Below are 14 crystals of space group Pnma. For each, the table gives density and static permittivity as calculated with PBEsol in the unnamed plane-wave code.

```
crystal  density (g/cm³)  static relative permittivity
HfO2                11.9                          25.8
Lu3NbO7              8.8                          25.7
YTa3O9               8.6                          39.0
LaLuSe3              6.9                          21.1
La3NbO7              6.3                          31.9
BaF2                 5.6                          12.2
Y3NbO7               5.5                          25.3
YAlO3                5.4                          17.1
BaBr2                5.0                          10.9
CaF2                 3.5                          12.0
SrH2                 3.5                          10.0
NaMgF3               3.1                           7.6
CaCl2                2.8                          13.7
CaH2                 2.0                          10.8
```

There is a tendency here. Crystals with a higher density usually have a higher static permittivity. Compare BaBr2 with CaCl2. BaBr2 has the higher density (5.0 g/cm³ against 2.8 g/cm³), but its static permittivity is lower (10.9 against 13.7). Crystals that contain oxygen number 6. On average their density is 7.8 g/cm³. For the remaining crystals it is 4.0 g/cm³. BaF2 and Y3NbO7 have nearly the same density, 5.6 g/cm³ and 5.5 g/cm³. Their static permittivity differs clearly: 12.2 for BaF2, 25.3 for Y3NbO7. The highest density is that of HfO2, at 11.9 g/cm³. The lowest density is that of CaH2, at 2.0 g/cm³.